### Computed maximum shift of a host atom, outward shift of the neighbours and defect formation energy of magnesium vacancies in crystals that contain oxygen

Here we gather the calculated maximum shift of a host atom, outward shift of the neighbours and defect formation energy of 9 magnesium vacancies in crystals that contain oxygen. Every value was obtained with MACE-MPA-0 using MACE.

| crystal | crystal structure | defect | max. shift of a host atom (Å) | mean outward shift of neighbours (Å) | defect formation energy (eV) |
|---|---|---|---|---|---|
| Mg3Zn4CdO8 | Pm | Mg vacancy (site 2 of 3), cell of 31 atoms | 0.700 | 0.327 | 6.64 |
| MgO | P4_2/mnm | Mg vacancy, cell of 31 atoms | 0.296 | 0.212 | 7.42 |
| MgZn2CdO4 | P3m1 | Mg vacancy, cell of 31 atoms | 0.313 | 0.212 | 7.13 |
| MgTiAl2O6 | P-3m1 | Mg vacancy, cell of 39 atoms | 0.182 | 0.173 | 9.10 |
| MgZnO2 | I-42d | Mg vacancy, +0.75% biaxial strain in the (001) plane, cell of 31 atoms | 0.175 | 0.172 | 6.99 |
| MgGaInO4 | R3m | Mg vacancy, cell of 27 atoms | 0.164 | 0.153 | 8.14 |
| Mg2GeO4 | spinel | Mg vacancy, cell of 27 atoms | 0.124 | 0.101 | 7.89 |
| MgGa2O4 | Imma | Mg vacancy, cell of 27 atoms | 0.102 | 0.086 | 8.47 |
| MgZnGe2O6 | R3 | Mg vacancy, cell of 39 atoms | 0.249 | 0.069 | 7.60 |

Of all the crystals in the table, the Mg vacancy in Mg3Zn4CdO8 has the largest maximum shift of a host atom, at 0.700 Å, whereas the Mg vacancy in MgGa2O4 has the smallest maximum shift of a host atom, at 0.102 Å. Crystals with a larger outward shift of the neighbours tend to have a larger maximum shift of a host atom as well, although this is a tendency rather than a strict rule. The Mg vacancy in MgGaInO4 and the Mg vacancy in MgZnGe2O6 run against this tendency. The Mg vacancy in MgGaInO4 has the larger outward shift of the neighbours (0.153 Å against 0.069 Å), while its maximum shift of a host atom of 0.164 Å is smaller than the 0.249 Å of the Mg vacancy in MgZnGe2O6.

The defect energies refer to neutral defects, with atoms exchanged with the pure elements.